The table lists the distance to the site's neighbours and substitution energy of 14 indium-doped crystals, calculated with MACE-MPA-0 in MACE.

| crystal | crystal structure | defect | mean distance to neighbours (Å) | substitution energy (eV) |
|---|---|---|---|---|
| HgTe | P3_121 | In-doped, cell of 24 atoms | 2.851 | -0.48 |
| Al3Ag | Cmmm | In-doped, cell of 32 atoms | 2.962 | 0.46 |
| TaSiC2 | P3m1 | In-doped, cell of 48 atoms | 2.268 | 1.74 |
| SrZrO3 | Pnma | In-doped, cell of 40 atoms | 2.192 | 6.30 |
| CdSnAs2 | I-42d | In-doped, cell of 32 atoms | 2.693 | -0.25 |
| MgTe | wurtzite | In-doped, cell of 36 atoms | 2.936 | 1.67 |
| Zn2Al3GaO8 | R-3m | In-doped, cell of 28 atoms | 2.056 | 1.19 |
| Sn2PbC3 | P3m1 | In-doped, cell of 24 atoms | 2.272 | 0.99 |
| NaTlO2 | R-3m | In-doped, cell of 28 atoms | 2.250 | -2.26 |
| BaSn3S4 | Pm | In-doped, cell of 32 atoms | 2.670 | 0.35 |
| Ba2LaTaCu2O8 | P4/mmm | In-doped, cell of 28 atoms | 2.115 | -1.34 |
| Cd2TeS | P3m1 | In-doped, +3% biaxial strain in the (0001) plane, cell of 36 atoms | 2.671 | 0.47 |
| Li3Ga2Ag3 | P-6m2 | In-doped, cell of 24 atoms | 2.920 | 0.02 |
| CdGeAs2 | I-42d | In-doped, cell of 40 atoms | 2.690 | 0.07 |

The highest substitution energy in the table belongs to In-doped SrZrO3 (6.30 eV). The lowest belongs to In-doped NaTlO2 (-2.26 eV). The distance to the site's neighbours and the substitution energy of these crystals do not appear to be related in any systematic way. A close agreement in distance to the site's neighbours between In-doped TaSiC2 (2.268 Å) and In-doped NaTlO2 (2.250 Å) is not reflected in their substitution energy, which is 1.74 eV for In-doped TaSiC2 and -2.26 eV for In-doped NaTlO2.

Only neutral defects are treated here, and the energies assume exchange of atoms with the pure elements.